**The minimum direct gaps of crystals that contain oxygen**

Using VASP 6.6.1 and r2SCAN, we obtained the minimum direct gaps of 15 crystals that contain oxygen, listed in the table that follows. The geometries used throughout were relaxed beforehand with PBE, a different method from the one used for the properties. The mean atomic mass is not produced by the calculations but is fixed by the formula.

```
crystal           minimum direct gap (eV)  mean atomic mass (u)
Cd2SnO4 (spinel)                      0.6                    58
SiPbO4 (I4_1md)                       0.8                    50
K2PbO3 (Cmc2_1)                       1.7                    56
Na2NiO2 (Cmc2_1)                      1.7                    27
Ta2NbVO10 (Pm)                        2.0                    48
K2MgZrO4 (F-43m)                      2.6                    32
ZrSnPb2O6 (Pmm2)                      2.7                    72
NbInO4 (P2_1/c)                       2.8                    45
Ba2TiSnO6 (Amm2)                      2.8                    54
WO3 (P1)                              3.0                    58
Ge2N2O (Cmc2_1)                       3.2                    38
Al2GaInO6 (Cm)                        3.3                    33
ScNbGe2O6 (Amm2)                      3.3                    38
LaVO4 (I4_1/amd)                      3.4                    42
KYHf2O6 (P4/mmm)                      4.0                    58
```

Comparing the minimum direct gap with the mean atomic mass, no clear trend emerges across these crystals.

It should be kept in mind that calculations like these do not show whether each of these crystals can be made, and some have so far existed only on paper.